Maximum gap near the Fermi level and substitution energy of fluorine-doped crystals

Calculated with PBEsol in SIESTA 5.4.2, the maximum gap near the Fermi level and substitution energy of 11 fluorine-doped crystals are summarized in the following table.

| crystal | crystal structure | defect | max. gap near the Fermi level (eV) | substitution energy (eV) |
|---|---|---|---|---|
| W3MoO12 | Amm2 | F-doped, cell of 32 atoms | 0.31 | −1.313 |
| BiSbO4 | Cmmm | F-doped, cell of 24 atoms | 0.29 | −0.902 |
| Hf2SN2 | P6_3/mmc | F-doped, cell of 30 atoms | 0.91 | −0.842 |
| Au2O3 | Fdd2 | F-doped, cell of 30 atoms | 0.44 | −0.752 |
| BaTi2PbO6 | I4mm | F-doped, cell of 40 atoms | 1.96 | −0.599 |
| Li3AsO4 | Pmn2_1 | F-doped, cell of 32 atoms | 2.04 | −0.072 |
| MgZnCdO3 | P3m1 | F-doped, cell of 24 atoms | 0.73 | −0.030 |
| Ba2LaNbO6 | C2/m | F-doped, cell of 30 atoms | 3.22 | 0.111 |
| AlAgO2 | P6_3/mmc | F-doped, cell of 32 atoms | 1.09 | 0.556 |
| Ta2O5 | C2/m | F-doped, cell of 28 atoms | 3.18 | 1.165 |
| SiO2 | C2 | F-doped, cell of 24 atoms | 3.59 | 2.711 |

At 3.59 eV, the maximum gap near the Fermi level of F-doped SiO2 is the largest in the table. That of F-doped BiSbO4, 0.29 eV, is the smallest. Crystals with a higher substitution energy tend to have a larger maximum gap near the Fermi level as well. Exceptions do occur. F-doped MgZnCdO3 has a higher substitution energy than F-doped BaTi2PbO6 (−0.030 eV against −0.599 eV), yet its maximum gap near the Fermi level is smaller (0.73 eV against 1.96 eV). Nor does the tendency hold for F-doped AlAgO2 and F-doped Li3AsO4. Here the substitution energy of F-doped AlAgO2, 0.556 eV, is higher than the −0.072 eV of F-doped Li3AsO4, but the corresponding maximum gap near the Fermi level values are 1.09 eV and 2.04 eV, so the maximum gap near the Fermi level of F-doped AlAgO2 is smaller. For the neutral defects studied, energies are given relative to the pure elements, with which atoms are exchanged.